This table covers 15 crystals of four elements. Its columns hold the Debye temperature, formation energy, Young's modulus and longitudinal speed of sound, which we obtain from SevenNet-0 calculations in SevenNet 0.13.0.

| crystal | structure | elastic Debye temperature (K) | formation energy (eV/atom) | Young's modulus (GPa) | longitudinal speed of sound (km/s) |
|---|---|---|---|---|---|
| HfTa2Nb2C5 | R3m | 507.6 | -0.6866 | 349.86 | 6.5 |
| ZrHf2TiN4 | R3m | 472.3 | -1.7635 | 272.12 | 6.3 |
| Zr4HfP3C2 | R-3m | 454.3 | -1.1680 | 206.95 | 6.2 |
| NiPtRhRu | Pmmm | 324.9 | 0.0362 | 203.57 | 5.0 |
| ZrTi2RuO8 | Immm | 556.7 | -2.5608 | 190.17 | 7.7 |
| FeNiPtIr | P2/m | 268.7 | -0.0293 | 156.43 | 4.6 |
| Nb2GaInO8 | P2 | 446.4 | -2.2300 | 145.32 | 6.4 |
| Fe6Co2Ni3Pt | Pm | 342.6 | -0.0649 | 142.63 | 5.0 |
| LaY2AlO6 | Cmc2_1 | 434.4 | -3.4379 | 134.87 | 6.1 |
| KNaGa2O4 | P-1 | 472.7 | -1.7512 | 127.83 | 6.2 |
| HfTiNb2Si8 | Cm | 376.9 | -0.5578 | 121.92 | 6.0 |
| Ti2TaPd3Si3 | Amm2 | 294.0 | -0.7886 | 107.73 | 5.1 |
| La2YCu3O6 | C2/m | 284.5 | -2.3727 | 69.16 | 5.1 |
| ThNaCuS3 | Cmcm | 192.7 | -1.3956 | 35.76 | 3.2 |
| ZnAg2PbS4 | I-42m | 134.4 | -0.2609 | 20.03 | 3.5 |

Crystals with a higher longitudinal speed of sound mostly have a higher Debye temperature as well. Compare Nb2GaInO8 and KNaGa2O4. The longitudinal speed of sound of Nb2GaInO8 is higher, 6.4 km/s against 6.2 km/s, but its Debye temperature is lower: 446.4 K against 472.7 K. ZrTi2RuO8 has the highest longitudinal speed of sound in the table, 7.7 km/s, and ThNaCuS3 has the lowest longitudinal speed of sound, 3.2 km/s.